### Computed density of states near the Fermi level, volume per atom and formation energy of crystals of space group P2/m

The table below collects the density of states near the Fermi level, volume per atom and formation energy of 6 crystals of space group P2/m, all of which were calculated at the RPBE level with SIESTA 5.4.2.

```
crystal,DOS within 0.2 eV of the Fermi level (states/eV per atom),volume per atom (Å³),formation energy (eV/atom)
LaAlAu3Si,0.4,20.432,-0.522
LaAlAu3Ge,0.4,21.327,-0.538
TaWMo2,0.4,16.686,-0.085
LaAlGaAu3,0.5,21.010,-0.599
LaAlInAu3,0.5,22.266,-0.553
ZrW2Mo,0.8,17.484,0.088
```

In most of these crystals a higher formation energy is matched by a smaller volume per atom, although this holds as a tendency rather than a rule. One pair that goes against it is LaAlAu3Ge and LaAlGaAu3. Although LaAlAu3Ge has the higher formation energy, −0.538 eV/atom compared with −0.599 eV/atom, its volume per atom of 21.327 Å³ is larger than the 21.010 Å³ of LaAlGaAu3. Of the crystals in the table, LaAlInAu3 has the largest volume per atom, at 22.266 Å³, while TaWMo2 has the smallest, at 16.686 Å³.